Calculated Debye temperature, heat capacity at 300 K, basal-plane thermal expansion coefficient at 300 K and elastic constant C12 of crystals of three elements

I calculated the Debye temperature, heat capacity at 300 K, basal-plane thermal expansion coefficient at 300 K and elastic constant C12 of 6 crystals of three elements with PET-OMAD-S, running UPET, and set out the values in the table below.

```
crystal   structure  elastic Debye temperature (K)  isobaric heat capacity at 300 K (J/(K·mol of atoms))  basal-plane thermal expansion coefficient at 300 K (×10⁻⁶/K)  C12 (GPa)
Ca2AsI         R-3m                          236.8                                                    25                                                         16.24       17.8
BeHgS2          R3m                          279.8                                                    22                                                         15.83       43.0
Sc3GaN4      I4/mmm                          804.7                                                    20                                                         14.69       94.8
ScCuS2         P3m1                          400.7                                                    23                                                         11.36       60.4
CaAl2Si2      P-3m1                          460.4                                                    22                                                          8.28       42.7
ZnBeS2          R3m                          463.8                                                    21                                                          7.00       53.2
```

The highest Debye temperature in the table belongs to Sc3GaN4 and the lowest to Ca2AsI. There is a tendency, though not a strict one, for the Debye temperature to decrease as the heat capacity at 300 K increases. Consider ScCuS2 and BeHgS2. The heat capacity at 300 K is 23 J/(K·mol of atoms) for ScCuS2 and 22 J/(K·mol of atoms) for BeHgS2, so ScCuS2 has the higher heat capacity at 300 K. Its Debye temperature, however, is higher: 400.7 K, as against 279.8 K.